For 9 crystals that contain tantalum, I computed the density, Young's modulus, bulk modulus and Debye temperature with UPET 0.3.1 at the PET-MAD-S 1.6 level, and the results are collected in the following table.

```
crystal,structure,density (g/cm³),Young's modulus (GPa),bulk modulus (GPa),elastic Debye temperature (K)
Ta2GeC,R-3m,13.020,173.85,164.98,309.03
TaVN2,Pmm2,11.016,568.30,293.68,717.31
Ti3Ta3Al2C4,P-3m1,8.431,296.95,160.46,536.89
Hf2TaCN2,Pm,13.851,358.63,236.55,470.96
TaCu3As2I2,Cmm2,6.341,45.38,28.42,191.19
Zr2Ta4WC7,Cm,12.122,378.84,255.25,517.53
Hf2Ta3C5,I4/mmm,13.727,379.75,241.91,487.17
Ti2TaNbSi4,Pmm2,6.563,173.37,146.06,427.29
TaWMoSi6,Fmm2,8.523,369.55,179.19,593.24
```

A higher density usually goes together with a higher bulk modulus in this table. Hf2TaCN2 does not fit this tendency: its density is higher than that of TaVN2 (13.851 g/cm³ against 11.016 g/cm³), yet its bulk modulus is lower (236.55 GPa against 293.68 GPa). The density ranges from 6.341 g/cm³ for TaCu3As2I2 to 13.851 g/cm³ for Hf2TaCN2. The 5 crystals that contain carbon have a mean density of 12.230 g/cm³, and the others one of 8.111 g/cm³.